## Crystals of space group C2/m: calculated density and maximum atomic spin moment

Using VASP 6.6.1, I obtained the density and maximum atomic spin moment of 9 crystals of space group C2/m at the r2SCAN level. These calculated values are listed in the table. Unlike the other columns, the mean atomic mass is not a result of the calculations but is fixed by the formula.

| crystal | density (g/cm³) | mean atomic mass (u) | max. spin moment of an atom (μB) |
|---|---|---|---|
| Ca2ScRuO6 | 4.452 | 32.22 | 2.06 |
| Ca2PtRhO6 | 6.950 | 47.41 | 0.58 |
| Na3Ti2CoO6 | 4.234 | 26.64 | 2.14 |
| Ca2LuRuO6 | 5.921 | 45.22 | 2.09 |
| MgVSe2 | 4.929 | 58.30 | 2.60 |
| Mn3CrCo4Ge4 | 8.086 | 61.92 | 3.60 |
| Sr2HfRuO6 | 7.106 | 55.08 | 1.48 |
| NaMnO2 | 4.242 | 27.48 | 3.71 |
| V3WO8 | 6.195 | 38.72 | 1.62 |

I observe a general tendency for the density to be higher in crystals whose mean atomic mass is higher, with some exceptions. The trend breaks down for MgVSe2 relative to Ca2PtRhO6. Its mean atomic mass is higher, at 58.30 u against 47.41 u, but its density is lower, at 4.929 g/cm³ against 6.950 g/cm³. Although its atoms are heavier, MgVSe2 is the less dense of the two. The reason is that they take up more room, with a volume per atom of 19.6 Å³ against 11.3 Å³ for Ca2PtRhO6. At 8.086 g/cm³, the density of Mn3CrCo4Ge4 is the highest in the table. The lowest density, 4.234 g/cm³, belongs to Na3Ti2CoO6.

The calculations do not indicate which of these crystals can be synthesized, and some of them are purely hypothetical.